The table below lists the bulk modulus, elastic constant C13 and lattice parameter a of 9 crystals of the NiAs type, calculated at the r2SCAN level with the unnamed code.

```
crystal,bulk modulus (GPa),C13 (GPa),a (Å)
MgTe,50.20,26,4.209
ScTe,67.22,60,4.144
AuPb,68.44,55,4.562
ScSe,86.62,73,3.807
ScS,104.30,80,3.617
NiSb,124.28,81,3.929
IrPb,143.66,124,4.140
NiS,146.01,104,3.415
NbAs,156.39,139,3.442
```

Crystals whose bulk modulus is higher mostly show a higher elastic constant C13 as well. This does not hold for every pair. AuPb has the higher bulk modulus (68.44 GPa against 67.22 GPa for ScTe), yet its elastic constant C13 is lower: 55 GPa against 60 GPa.